Listed here are 10 crystals that contain fluorine together with their minimum direct gaps. The calculations used G0W0@PBE as implemented in VASP. The calculations start from structures already relaxed with PBE. The mean atomic mass is not a calculated result. It follows from the formula.

| crystal | structure | mean atomic mass (u) | minimum direct gap (eV) |
|---|---|---|---|
| Tl2SiF6 | Fm-3m | 61 | 7.9 |
| KInF4 | I-4m2 | 38 | 7.6 |
| RbNaF2 | R-3m | 37 | 9.1 |
| SrMgF4 | P4/mmm | 31 | 9.2 |
| CdSnF6 | R-3 | 43 | 7.1 |
| H4NF | P6_3mc | 6 | 9.8 |
| NaBiF4 | R-3m | 51 | 7.0 |
| KNaGeF6 | F-43m | 28 | 10.4 |
| LiCdF3 | cubic perovskite | 35 | 7.2 |
| KCdF3 | cubic perovskite | 42 | 7.6 |

The minimum direct gap is largest for KNaGeF6 and smallest for NaBiF4, at 10.4 eV and 7.0 eV respectively. As a rule, the entries with a higher mean atomic mass are those with a smaller minimum direct gap. The trend does not hold for Tl2SiF6 and LiCdF3. Although the mean atomic mass of Tl2SiF6 is higher (61 u versus 35 u), its minimum direct gap is larger (7.9 eV versus 7.2 eV). The mean minimum direct gap is 7.3 eV among the 3 crystals that contain cadmium and 8.7 eV among the others.